Work function and density of states near the Fermi level for films that contain silicon

This table lists work function and density of states near the Fermi level for 8 films that contain silicon. All values were calculated with revPBE in SIESTA. Geometries were taken from a PBE relaxation done beforehand.

```json
[
  {"crystal": "CoNiIrSi6(100)", "crystal structure": "I4mm", "film": "5.8 Å", "work function (eV)": 4.6, "DOS within 0.2 eV of the Fermi level (states/eV per atom)": 0.393},
  {"crystal": "ZrWSi2(010)", "crystal structure": "–", "film": "10 Å, Zr at the surface", "work function (eV)": 3.1, "DOS within 0.2 eV of the Fermi level (states/eV per atom)": 0.674},
  {"crystal": "TiVSi4(001)", "crystal structure": "P2/c", "film": "4.1 Å", "work function (eV)": 3.6, "DOS within 0.2 eV of the Fermi level (states/eV per atom)": 0.703},
  {"crystal": "NiSi2(110)", "crystal structure": "fluorite", "film": "11.5 Å", "work function (eV)": 4.4, "DOS within 0.2 eV of the Fermi level (states/eV per atom)": 0.252},
  {"crystal": "HfTiSi2(100)", "crystal structure": "Pmn2_1", "film": "7.4 Å", "work function (eV)": 3.4, "DOS within 0.2 eV of the Fermi level (states/eV per atom)": 0.584},
  {"crystal": "Zr3TiRuW2Si2(010)", "crystal structure": "–", "film": "12 Å, Ti at the surface", "work function (eV)": 2.9, "DOS within 0.2 eV of the Fermi level (states/eV per atom)": 0.883},
  {"crystal": "Ni2SiGe(010)", "crystal structure": "Pmc2_1", "film": "17.2 Å", "work function (eV)": 3.9, "DOS within 0.2 eV of the Fermi level (states/eV per atom)": 0.443},
  {"crystal": "PdPtSi2(010)", "crystal structure": "Pmc2_1", "film": "6.1 Å", "work function (eV)": 4.6, "DOS within 0.2 eV of the Fermi level (states/eV per atom)": 0.471}
]
```

The mean work function is 3.3 eV for the 3 crystals that contain titanium. For the remaining crystals it is 4.1 eV. Crystals with a larger work function mostly have a lower density of states near the Fermi level. PdPtSi2(010) and NiSi2(110) run against this tendency. The work function of PdPtSi2(010) is larger, at 4.6 eV against 4.4 eV. Yet its density of states near the Fermi level is higher, at 0.471 states/eV per atom against 0.252 states/eV per atom.